# Electronic permittivity and volume per atom for a set of crystals of four elements

The following table summarises the electronic permittivity and volume per atom obtained so far for 13 crystals of four elements. Every value comes from a calculation with PBEsol, run in VASP.

```
crystal     structure  electronic relative permittivity  volume per atom (Å³)
MgTiAl2O6         R-3                              4.31                   9.9
ZrGePb2O6        Amm2                              5.96                  13.5
ZrTiSn2O6        Pmm2                              6.81                  13.5
ScAl2InS6          R3                              8.38                  19.1
AlInB2O6          R-3                              3.52                   9.1
BaNa2SiSe4      I-42m                              5.12                  27.4
ScAl2InN4        P3m1                              5.96                  12.6
LaYGa2O6        I-42m                              4.90                  11.3
Zr2HfTiO8         P-1                              5.66                  12.0
Mg2AlGa3O8       R-3m                              3.53                  10.2
Zn3CdSeS3        P3m1                              6.46                  21.3
HfSnPb2O6        I4mm                              5.98                  13.8
HfTiGe2O6        Amm2                              6.03                  12.9
```

Of all the entries, ScAl2InS6 shows the highest electronic permittivity, namely 8.38, and AlInB2O6 the lowest, namely 3.52. The table suggests that a larger volume per atom goes, more often than not, with a higher electronic permittivity. Against this trend, BaNa2SiSe4 combines a larger volume per atom than HfTiGe2O6 (27.4 Å³ versus 12.9 Å³) with an electronic permittivity that is lower (5.12 versus 6.03). Taking the mean electronic permittivity separately, we obtain 5.19 for the 9 crystals that contain oxygen and 6.48 for all others.